# Debye temperature and volume per atom of crystals that contain aluminium

The entries in the table are the Debye temperature and volume per atom of 10 crystals that contain aluminium, computed with SevenNet-0 in SevenNet.

| crystal | structure | elastic Debye temperature (K) | volume per atom (Å³) |
|---|---|---|---|
| AlGa2Ag3Se6 | C2 | 182.5 | 25.65 |
| Hf3AlC | Pm-3m | 263.8 | 18.07 |
| AlIn5P6 | Cm | 294.6 | 25.39 |
| Al3InSn2O8 | Cm | 346.4 | 13.87 |
| Nb6AlSb | F4_132 | 354.2 | 18.26 |
| AlGa2Co3 | I4/mmm | 411.3 | 11.85 |
| Al5AsP4 | I-4m2 | 427.6 | 21.30 |
| ScAlCu2O4 | P-3m1 | 481.1 | 11.60 |
| LaYAl2O6 | P4/mmm | 644.8 | 10.68 |
| YSc2Al2N5 | C2/m | 714.0 | 11.18 |

The highest Debye temperature in the table belongs to YSc2Al2N5 (714.0 K), the lowest to AlGa2Ag3Se6 (182.5 K). Crystals with a larger volume per atom tend to have a lower Debye temperature, although the trend is not without exceptions. Al5AsP4 and Al3InSn2O8 go against this trend. Al5AsP4 has the larger volume per atom of the two (21.30 Å³ against 13.87 Å³), yet its Debye temperature, 427.6 K, is higher than that of Al3InSn2O8, 346.4 K. These results say nothing about whether all of the crystals can be made. A number of them exist only on paper.